The table below lists the mean nearest-neighbour distance and density of 7 crystals that contain antimony, all calculated with PET-OMat-S in UPET.

| crystal | structure | mean nearest-neighbour distance (Å) | density (g/cm³) |
|---|---|---|---|
| Ga3SbN2 | I-4m2 | 2.1563 | 5.9 |
| Mn3Co3SbAsP | P-6 | 2.3426 | 7.9 |
| In5Sb4N | R3m | 2.6669 | 5.5 |
| Mg4PbSb2P2 | P4/mmm | 2.7073 | 4.1 |
| SnSb | I4mm | 2.9160 | 6.5 |
| Na2Ca2SbAs | P4mm | 2.9775 | 2.7 |
| BiSb | R3m | 3.0364 | 8.0 |

If we sort by density, BiSb comes out on top with 8.0 g/cm³ and Na2Ca2SbAs ends up last with 2.7 g/cm³. The density and the mean nearest-neighbour distance do not seem to follow each other here in any clear way. Mn3Co3SbAsP and BiSb have almost equal density, 7.9 g/cm³ and 8.0 g/cm³. Their mean nearest-neighbour distance, however, is quite different, 2.3426 Å for Mn3Co3SbAsP and 3.0364 Å for BiSb.

These calculations say nothing about whether each crystal can be made, and a few exist only on paper.